## Films that contain zirconium: surface energy and mean nearest-neighbour distance

Each of the 6 films that contain zirconium in the table has its surface energy and mean nearest-neighbour distance listed, as calculated with SevenNet-l3i5+D3(BJ) in SevenNet 0.13.0.

```
crystal        crystal structure    film  surface energy (J/m²)  mean nearest-neighbour distance (Å)
ZrTiO4(100)                I-4m2   3.9 Å                   0.79                                 1.92
ZrSi3O8(010)                Cmmm   9.5 Å                   1.30                                 1.78
ZrZnO3(11-20)                R3c   5.3 Å                   1.41                                 1.97
ZrO2(001)                 rutile   6.5 Å                   1.60                                 1.98
ZrPtSn(110)         half-Heusler  13.6 Å                   1.71                                 2.72
ZrHfO4(110)               I4_1/a   5.4 Å                   1.88                                 2.07
```

No crystal here exceeds the surface energy of ZrHfO4(110), which is 1.88 J/m², and none falls below that of ZrTiO4(100), which is 0.79 J/m². Crystals with a higher surface energy mostly have a larger mean nearest-neighbour distance as well. The tendency does not hold for ZrSi3O8(010) and ZrTiO4(100). The surface energy of ZrSi3O8(010) is higher, at 1.30 J/m² against 0.79 J/m², but its mean nearest-neighbour distance is smaller: 1.78 Å against 1.92 Å.